Calculated Debye temperature, minimum optical phonon frequency and longitudinal speed of sound for crystals of space group C2/m

For 15 crystals of space group C2/m, Debye temperature, minimum optical phonon frequency and longitudinal speed of sound were calculated with PET-OMAD-S, using UPET. The results are collected below.

```
crystal	elastic Debye temperature (K)	min. optical phonon at Γ (cm⁻¹)	longitudinal speed of sound (km/s)
VMoSi4	723.20	222.40	8.331
TiTa2VC4	610.20	126.97	6.959
Zr2Nb4C3	378.82	122.46	5.647
WAs2	350.12	114.73	4.823
YInN2	503.80	98.05	6.377
W3Mo2Si10	608.31	91.52	7.095
Ta3Nb2C5	524.09	88.32	6.412
Ta3NbC4	512.05	84.50	6.230
La4AlAgSn2	195.08	64.45	3.556
CdSn5S6	234.10	49.80	4.032
Ge3SnSe4	256.98	-66.33	3.911
Ta3Nb4N7	480.68	-83.95	6.278
W3Mo5N8	638.70	-157.56	7.237
Ag2SbPS4	283.81	-214.32	4.618
LaSc6AlN8	693.75	-240.15	8.269
```

VMoSi4 has the highest minimum optical phonon frequency in the table (222.40 cm⁻¹), and LaSc6AlN8 has the lowest minimum optical phonon frequency (−240.15 cm⁻¹). Across these crystals, the Debye temperature varies without a clear dependence on the minimum optical phonon frequency. The table reports imaginary phonon frequencies as negative numbers. Where one appears, the structure is not stable in this form.